Using VASP with PBE+D3(BJ), the band gap, shear modulus and bulk modulus were calculated for 11 crystals that contain selenium, and the results are collected in the table below.

| crystal | band gap (eV) | shear modulus (GPa) | bulk modulus (GPa) |
|---|---|---|---|
| HgPbSe2 (R3m) | 0.639 | 5 | 24.5 |
| In4SeS3 (P3m1) | 0.668 | 16 | 29.2 |
| In2SeS (P2_1/m) | 0.666 | 18 | 33.1 |
| Cu2WSe2S2 (Cmm2) | 0.910 | 19 | 29.6 |
| BiSe (P-3m1) | 0.000 | 22 | 42.0 |
| Sc2Se3 (R-3m) | 0.994 | 24 | 39.2 |
| Hf2TeSeS2 (P3m1) | 0.000 | 25 | 35.0 |
| ZrHfSe3S (Pm) | 0.262 | 27 | 37.0 |
| Hf3Se5S (P31m) | 0.374 | 27 | 36.2 |
| Hf3Se2S4 (P3m1) | 0.488 | 28 | 39.0 |
| TaSeS (P6_3mc) | 0.000 | 28 | 55.0 |

- On the whole, the shear modulus tends to be higher where the bulk modulus is higher.
- An exception is BiSe: its bulk modulus is higher than that of Hf3Se5S (42.0 GPa against 36.2 GPa), yet its shear modulus is lower (22 GPa against 27 GPa).
- A further exception is Sc2Se3. Its bulk modulus is higher than that of ZrHfSe3S (39.2 GPa compared with 37.0 GPa), yet its shear modulus (24 GPa) is lower than that of ZrHfSe3S (27 GPa).
- The mean shear modulus is 27 GPa for the 4 crystals that contain hafnium and 19 GPa for the others.